Films that contain gallium compared by electron affinity and band gap

The table lists the electron affinity and band gap of 12 films that contain gallium, all calculated with PBE in SIESTA 5.4.2. Before these calculations, we relax the crystal structures with PBEsol.

| crystal | crystal structure | film | electron affinity (eV) | band gap (eV) |
|---|---|---|---|---|
| Ga3As2P(11-20) | P3m1 | 5.9 Å | 4.74 | 0.3 |
| AlGaIn2As4(010) | Cm | 6.2 Å | 4.56 | 0.4 |
| AlGaAsP(11-20) | – | 8 Å, P at the surface | 4.10 | 1.2 |
| GaAlSb2(11-20) | R3m | 10.9 Å | 3.98 | 0.5 |
| GaN(10-10) | wurtzite | 8.3 Å | 3.82 | 1.7 |
| GaAlAs2(010) | Pmc2_1 | 20.8 Å | 3.70 | 1.3 |
| GaInBi2(11-20) | P3m1 | 9.2 Å | 3.55 | 0.6 |
| GaIn4P5(100) | Imm2 | 4.1 Å | 3.45 | 1.8 |
| ScAl2Ga3N6(10-10) | P31m | 14.5 Å | 3.44 | 2.4 |
| GaAs(10-10) | wurtzite | 3.5 Å | 3.34 | 1.9 |
| Ga2PN(100) | Pmn2_1 | 3.5 Å | 2.64 | 2.8 |
| ScGaN2(11-20) | P3m1 | 10.1 Å | 2.04 | 2.0 |

Ga3As2P(11-20) has the largest electron affinity in the table, 4.74 eV, and ScGaN2(11-20) has the smallest electron affinity, 2.04 eV. On the whole, the crystals with the larger band gap have the smaller electron affinity. Compare GaN(10-10) and GaInBi2(11-20). The band gap of GaN(10-10) is larger, 1.7 eV against 0.6 eV, but its electron affinity is larger: 3.82 eV against 3.55 eV.